### Calculated densities of states near the Fermi level for crystals of space group I4/mcm

Calculated with PBEsol in FLEUR: densities of states near the Fermi level of 9 crystals of space group I4/mcm. The crystal structures were relaxed beforehand with PBE. The formula alone gives the mean atomic mass. It is not an output of the calculations.

| crystal | DOS within 0.2 eV of the Fermi level (states/eV per atom) | mean atomic mass (u) |
|---|---|---|
| Na2Zn | 0.42 | 37.12 |
| Ni2B | 0.63 | 42.73 |
| Zr2Al | 1.14 | 69.81 |
| Zr2Si | 0.55 | 70.18 |
| Zr2Ni | 1.09 | 80.38 |
| Al2Pt | 0.38 | 83.01 |
| Zr2Ga | 0.99 | 84.06 |
| In2Ag | 0.42 | 112.50 |
| PdPb2 | 0.52 | 173.61 |

- Zr2Al has the highest density of states near the Fermi level in the table, 1.14 states/eV per atom. Al2Pt has the lowest, 0.38 states/eV per atom.
- Across these crystals, density of states near the Fermi level does not follow mean atomic mass in any clear way.
- The mean atomic mass of Zr2Al (69.81 u) hardly differs from that of Zr2Si (70.18 u). Their density of states near the Fermi level, at 1.14 states/eV per atom and 0.55 states/eV per atom, differs a good deal.
- Mean density of states near the Fermi level: 0.94 states/eV per atom for the 4 crystals that contain zirconium, 0.47 states/eV per atom for the others.